# Comparison of minimum direct gap, electron affinity and ionisation energy across films with (110) faces

Calculations with r2SCAN in VASP 6.6.1 gave the minimum direct gap, electron affinity and ionisation energy of the 11 films with (110) faces shown below. All structures had been relaxed with PBEsol before these calculations.

| crystal | crystal structure | film | minimum direct gap (eV) | electron affinity (eV) | ionisation energy (eV) |
|---|---|---|---|---|---|
| MgF2(110) | rutile | 13.1 Å | 6.890 | 2.54 | 9.39 |
| AlN(110) | zinc blende | 13.9 Å | 3.369 | 2.63 | 5.86 |
| YbH2(110) | Pnma | 5.9 Å | 3.196 | 1.48 | 4.67 |
| AlP(110) | zinc blende | 3.9 Å | 2.816 | 3.70 | 6.30 |
| SnO2(110) | I4_1/amd | 7.1 Å | 2.126 | 5.04 | 7.06 |
| SiC(110) | zinc blende | 15.4 Å, H-capped | 2.068 | 3.23 | 5.28 |
| SiGe(110) | zinc blende | 9.8 Å, H-capped | 1.321 | 3.35 | 4.67 |
| CaH2(110) | fluorite | 17.1 Å | 0.892 | 2.06 | 2.95 |
| Pb2TeS(110) | P4/mmm | 12.6 Å | 0.760 | 3.78 | 4.53 |
| ZrGeTe4(110) | Cmc2_1 | 11.5 Å | 0.758 | 4.22 | 4.88 |
| GaBi(110) | zinc blende | 9.0 Å | 0.371 | 3.93 | 4.15 |

A larger minimum direct gap generally goes with a higher ionisation energy. The trend does not hold for YbH2(110) against SiC(110). Although YbH2(110) has a larger minimum direct gap, 3.196 eV compared with 2.068 eV, its ionisation energy of 4.67 eV is lower than the 5.28 eV of SiC(110).